**Computed band gap, ionisation energy and electron affinity for films that contain germanium**

For 6 films that contain germanium, the table gives the band gap, ionisation energy and electron affinity as calculated with PBE+rVV10L in VASP 6.6.1. Structural relaxation was carried out beforehand with PBEsol.

```
crystal,crystal structure,film,band gap (eV),ionisation energy (eV),electron affinity (eV)
SiGe3Sn2(100),Imm2,"8.3 Å, H-capped",0.444,4.405,4.0
Ge2Sb2Te5(010),Cm,6.0 Å,0.509,4.318,3.8
GeO2(0001),P3_221,19.0 Å,3.371,8.347,5.0
BeGeAs2(11-20),R3m,3.8 Å,0.892,5.311,4.4
ZrGeO4(001),I4_1/a,5.3 Å,3.612,7.410,3.8
MgGeO3(0001),R-3,9.2 Å,3.763,5.846,2.1
```

The band gap is largest for MgGeO3(0001) (3.763 eV) and smallest for SiGe3Sn2(100) (0.444 eV). A larger band gap mostly goes with a higher ionisation energy.

MgGeO3(0001) runs against this tendency: its band gap is larger than that of GeO2(0001) (3.763 eV vs. 3.371 eV), but its ionisation energy is lower (5.846 eV vs. 8.347 eV). The mean band gap is 3.582 eV for the 3 crystals that contain oxygen and 0.615 eV for the others.